For this part of the work we calculated the electron affinity and band gap of 8 sheets that contain sulfur, using PBE as implemented in Quantum ESPRESSO, and the results are collected in the table below. Before these calculations, the crystal structures had been relaxed with PBE+D3(BJ).

```
crystal	form	electron affinity (eV)	band gap (eV)
WS2	single layer	3.75	1.92
PtS2	single layer	4.54	1.81
MoS2	turned 180°, S over S	4.14	1.54
HfS2	single layer	5.10	1.28
MoSeS	2 layers	4.59	1.21
HfSeS	2 layers	5.03	0.70
Hf2TiS6	2 layers	5.61	0.52
Hf3Te2SeS3	single layer	4.73	0.16
```

On the whole, crystals with a larger electron affinity tend to have a smaller band gap, although the trend is not without exceptions. This tendency does not hold everywhere. HfS2 has a larger electron affinity than Hf3Te2SeS3 (5.10 eV against 4.73 eV), yet its band gap of 1.28 eV is larger than the 0.16 eV of Hf3Te2SeS3. The 4 crystals that contain hafnium have a mean band gap of 0.67 eV, against 1.62 eV for the remaining ones.